The following table gives the volume per atom, formation energy and density for 10 crystals that contain nitrogen. Every entry is the result of a MACE-MPA-0 calculation performed with MACE.

```
crystal	volume per atom (Å³)	formation energy (eV/atom)	density (g/cm³)
Ta4Nb2N3 (Cm)	13.6	-0.90	12.9
Ta3Mo3N4 (P4mm)	11.8	-0.77	12.5
Zr2Hf4C5N (C2)	12.6	-1.15	10.7
Hf2TiNb3N6 (P3m1)	11.0	-1.40	9.7
TaNb5N10 (Cm)	13.2	-0.87	6.2
GaIn3As2N2 (Cmm2)	20.4	0.01	6.0
Ga5SbAs2N2 (P1)	19.1	-0.15	5.6
GaAlN2 (Pmc2_1)	11.2	-1.00	4.6
SiGeN2O (P1)	13.2	-1.18	3.6
ScV4N5 (P4/mmm)	15.3	-0.63	3.5
```

There is a tendency, though not a strict one, for the volume per atom to increase with the formation energy. I note an exception in Ta3Mo3N4 and SiGeN2O. Although Ta3Mo3N4 has a higher formation energy (-0.77 eV/atom) than SiGeN2O (-1.18 eV/atom), its volume per atom of 11.8 Å³ is smaller than the 13.2 Å³ found for SiGeN2O.

Of the crystals in the table, GaIn3As2N2 has the largest volume per atom, 20.4 Å³, and Hf2TiNb3N6 the smallest, 11.0 Å³. The mean volume per atom is 16.9 Å³ for the 3 crystals that contain gallium and 13.0 Å³ for all the others.